Below are the band gaps of 8 crystals that contain indium. These were computed, not measured. We used PBE as run in CP2K. We did not relax the structures here. That had been done earlier with PBEsol. No calculation was needed for the mean atomic mass. The formula fixed it. PBE tends to give band gaps that are smaller than measured.

\begin{tabular}{lrrr}
\hline
crystal & structure & mean atomic mass (u) & band gap (eV) \\
\hline
BaInBi & I4\_1md & 153.7 & 0.000 \\
In2TeS & R-3m & 97.3 & 0.000 \\
AlGaIn2Sb2As2 & Fmm2 & 90.0 & 0.000 \\
ZnIn2Se4 & spinel & 87.3 & 0.227 \\
AlInAs2 & P3m1 & 72.9 & 0.000 \\
GaIn3O6 & Pm & 51.0 & 0.892 \\
Sc3InN4 & I4/mmm & 38.2 & 0.566 \\
Sc3InN4 & R-3m & 38.2 & 0.668 \\
\hline
\end{tabular}

Band gap and mean atomic mass tended to move in opposite directions. A larger band gap usually came with a lower mean atomic mass. The tendency failed for GaIn3O6 and Sc3InN4 (I4/mmm). GaIn3O6 had a larger band gap (0.892 eV against 0.566 eV). But its mean atomic mass of 51.0 u was higher than the 38.2 u of Sc3InN4 (I4/mmm).